Computed values of defect formation energy, maximum shift of a host atom and outward shift of the neighbours, point defects in crystals that contain silicon

This table holds the calculated defect formation energy, maximum shift of a host atom and outward shift of the neighbours of 14 point defects in crystals that contain silicon. The calculations were done in GPAW at the PBE level.

```
crystal     crystal structure                                                                      defect  defect formation energy (eV)  max. shift of a host atom (Å)  mean outward shift of neighbours (Å)
Si6GeSn                   R3m                                                Ge vacancy, cell of 31 atoms                           2.4                          1.238                                 -0.38
Si4GeC3                 P-43m                                          C-on-Si antisite, cell of 32 atoms                           3.1                          0.270                                 -0.26
SiGe2                    P3m1                                  Ge vacancy (site 7 of 8), cell of 35 atoms                           3.1                          0.306                                 -0.26
Si3Ge5                  P-43m                                                Si vacancy, cell of 31 atoms                           2.6                          0.349                                 -0.25
SiGe                       Pm                                  Si vacancy (site 4 of 4), cell of 31 atoms                           2.8                          0.580                                 -0.21
Si3Ge4Sn                 Amm2  Si-on-Sn antisite, −2% biaxial strain in the (001) plane, cell of 32 atoms                          -0.5                          0.183                                 -0.17
Si3Ge3N8                  P-6                                  N vacancy (next to 3 Ge), cell of 27 atoms                           2.6                          0.109                                 -0.11
Si4Ge2SnC3                 Cm                                  Si vacancy (site 2 of 4), cell of 29 atoms                          -0.4                          2.758                                 -0.02
TiSi                     Pnma                                                Si vacancy, cell of 31 atoms                           1.2                          0.131                                 -0.02
SrAl2Si2                P-3m1                                         Al-on-Si antisite, cell of 30 atoms                           1.2                          0.049                                  0.03
W3Si4Ge2                 Fmm2                  Ge-on-W antisite (next to 2 Ge and 8 Si), cell of 27 atoms                           4.3                          0.085                                  0.06
Si3GeC2                    C2                                   C vacancy (site 2 of 3), cell of 35 atoms                          -1.5                          0.452                                  0.08
Si2SnC3                    Cm                                  Sn vacancy (site 2 of 2), cell of 23 atoms                           4.7                          0.235                                  0.09
Si5SnC6                  P3m1                                  Si vacancy (site 1 of 5), cell of 35 atoms                           7.1                          0.388                                  0.34
```

Of all crystals here, the Ge vacancy in Si6GeSn comes out with the smallest outward shift of the neighbours, -0.38 Å. At the other end is the Si vacancy in Si5SnC6, with 0.34 Å. There is no clear connection between the maximum shift of a host atom and the outward shift of the neighbours of these crystals. Among the entries, 10 crystals contain germanium. Their outward shift of the neighbours averages -0.15 Å, and that of the other crystals 0.11 Å. Each defect is neutral, and its energy assumes that atoms are exchanged with the pure elements.